### Table of mean nearest-neighbour distance, band gap and density: crystals of space group P2

Below are the mean nearest-neighbour distance, band gap and density of 16 crystals of space group P2, as calculated using PBE in CP2K 2026.2. PBE generally underestimates band gaps relative to measurement. Calculations of this kind do not show whether all of these crystals can be made, and some exist only on paper.

\begin{tabular}{lrrr}
\hline
crystal & mean nearest-neighbour distance (Å) & band gap (eV) & density (g/cm³) \\
\hline
SiGeO4 & 1.6727 & 4.0 & 3.4 \\
ZrTiMoSi6 & 2.5671 & 0.0 & 5.0 \\
SiSn3O8 & 1.9236 & 1.0 & 6.3 \\
ZrTaMoSi6 & 2.5755 & 0.0 & 6.6 \\
ScCuW2O8 & 1.8947 & 0.9 & 7.2 \\
HfTi2GeO8 & 1.9461 & 2.8 & 5.4 \\
TiSiCO6 & 1.5173 & 3.6 & 2.5 \\
HfSiGePbO8 & 1.9040 & 1.1 & 7.7 \\
Ta2SiGe2PbC2 & 2.1671 & 0.0 & 8.2 \\
CdHgTeS & 2.6519 & 0.4 & 6.9 \\
ZrHfSiO6 & 1.7728 & 4.8 & 3.5 \\
AlCuMo2O8 & 1.8748 & 0.6 & 5.3 \\
HfSiGeS6 & 2.2017 & 1.3 & 2.7 \\
AlCuMo2Se8 & 2.4718 & 0.0 & 6.1 \\
HfSi3O8 & 1.7945 & 4.8 & 6.1 \\
ZrSiGePbO8 & 1.9049 & 1.1 & 6.5 \\
\hline
\end{tabular}

On the whole, crystals with a larger mean nearest-neighbour distance have a smaller band gap. Compare HfTi2GeO8 with AlCuMo2O8: mean nearest-neighbour distance 1.9461 Å against 1.8748 Å, band gap 2.8 eV against 0.6 eV. Here the larger mean nearest-neighbour distance comes with a larger band gap, contrary to the tendency. For mean nearest-neighbour distance, the extremes are CdHgTeS at 2.6519 Å and TiSiCO6 at 1.5173 Å, the former being the largest and the latter the smallest in the table.